Computed basal-plane lattice thermal conductivity at 300 K and maximum zone-centre phonon frequency without LO shift across crystals that contain tellurium

For 7 crystals that contain tellurium, the table gives basal-plane lattice thermal conductivity at 300 K and maximum zone-centre phonon frequency without LO shift. The values come from PBEsol calculations that I run in the unnamed plane-wave code. No calculation goes into the mean atomic mass. The formula fixes it. These calculations do not show whether all of these crystals can be made, and some of them exist only on paper.

```
crystal	basal-plane lattice thermal conductivity at 300 K (W/(m K))	mean atomic mass (u)	max. phonon at Γ, no LO shift (cm⁻¹)
RbInTe2 (I4/mcm)	0.7	113.9	183
Cd2HgTe3 (P3m1)	2.4	134.7	149
Mg2BeCd2Te5 (R3m)	3.7	92.0	464
Zn3CdTe2Se2 (P3m1)	4.7	90.2	222
Zn2CdTe3 (P3m1)	5.2	104.3	195
CdCu2GeTe4 (I-42m)	6.0	102.8	220
ZnCu2GeTe4 (I-4)	10.7	96.9	211
```

The maximum zone-centre phonon frequency without LO shift is highest for Mg2BeCd2Te5, at 464 cm⁻¹, and lowest for Cd2HgTe3, at 149 cm⁻¹. I see a tendency for the mean atomic mass to be lower in crystals whose maximum zone-centre phonon frequency without LO shift is higher. Against this tendency, Mg2BeCd2Te5 has a higher maximum zone-centre phonon frequency without LO shift than Zn3CdTe2Se2 (464 cm⁻¹ against 222 cm⁻¹) and yet a higher mean atomic mass (92.0 u against 90.2 u).